**Worked example: minimum direct gap, effective electron mass, mean nearest-neighbour distance and effective hole mass of crystals of space group R-3m**

Here the minimum direct gap, effective electron mass, mean nearest-neighbour distance and effective hole mass of 6 crystals of space group R-3m are shown. Each value was calculated in GPAW 26.7.0, with PBE as the method.

| crystal | minimum direct gap (eV) | electron mass (mₑ) | mean nearest-neighbour distance (Å) | hole mass (mₑ) |
|---|---|---|---|---|
| K4CdP2 | 0.9 | 0.27 | 2.93 | 2.24 |
| CaCN2 | 4.4 | 0.62 | 1.55 | 0.89 |
| TiSi5N8 | 0.9 | 0.65 | 1.84 | 0.58 |
| LuTlO2 | 1.4 | 0.61 | 2.43 | 0.55 |
| SrMgSe2 | 2.2 | 0.17 | 2.90 | 0.36 |
| K2Sn2O3 | 1.2 | 0.31 | 2.34 | 0.23 |

The smallest mean nearest-neighbour distance in this set, 1.55 Å, belongs to CaCN2, and the largest mean nearest-neighbour distance, 2.93 Å, belongs to K4CdP2. As a rule, crystals with a larger effective electron mass are seen to have a smaller mean nearest-neighbour distance, although there are exceptions.

The trend does not hold everywhere. Compared with SrMgSe2, K4CdP2 has a larger effective electron mass (0.27 mₑ against 0.17 mₑ), but its mean nearest-neighbour distance is larger (2.93 Å against 2.90 Å). Clearly different values of mean nearest-neighbour distance are obtained for CaCN2 (1.55 Å) and LuTlO2 (2.43 Å), even though their effective electron mass is nearly the same (0.62 mₑ and 0.61 mₑ).